The elastic constant C12, shear modulus, elastic constant C11 and elastic constant C33 shown here for 12 crystals of space group P-3m1 were obtained by calculation, with r2SCAN as the method and VASP as the program.

| crystal | C12 (GPa) | shear modulus (GPa) | C11 (GPa) | C33 (GPa) |
|---|---|---|---|---|
| YbMg2Sb2 | 30 | 31.69 | 91 | 80 |
| Sn3SeS2 | 30 | 31.75 | 97 | 82 |
| AlGa2N3 | 130 | 179.22 | 549 | 605 |
| Mg3Sb2 | 40 | 19.23 | 82 | 87 |
| SrCd2Bi2 | 27 | 15.65 | 69 | 58 |
| SnPb2S3 | 30 | 32.78 | 99 | 86 |
| MgCdS2 | 60 | 29.99 | 128 | 172 |
| Nb4W5 | 196 | 92.25 | 368 | 362 |
| Bi2O3 | 124 | 31.55 | 193 | 149 |
| Hf2SN2 | 157 | 90.07 | 317 | 291 |
| CaCd2Sb2 | 33 | 21.96 | 86 | 72 |
| ZrTaC2 | 142 | 206.64 | 547 | 535 |

Of all the crystals listed, AlGa2N3 has the highest elastic constant C11 (549 GPa) and SrCd2Bi2 the lowest (69 GPa). There is a tendency here: where the elastic constant C33 is higher, the elastic constant C11 is mostly higher as well. One exception is Mg3Sb2 compared with YbMg2Sb2. Although the elastic constant C33 of Mg3Sb2 is higher, at 87 GPa against 80 GPa, its elastic constant C11 of 82 GPa is lower than the 91 GPa of YbMg2Sb2. The mean elastic constant C11 is 86 GPa for the 3 crystals that contain antimony and 263 GPa for all the others.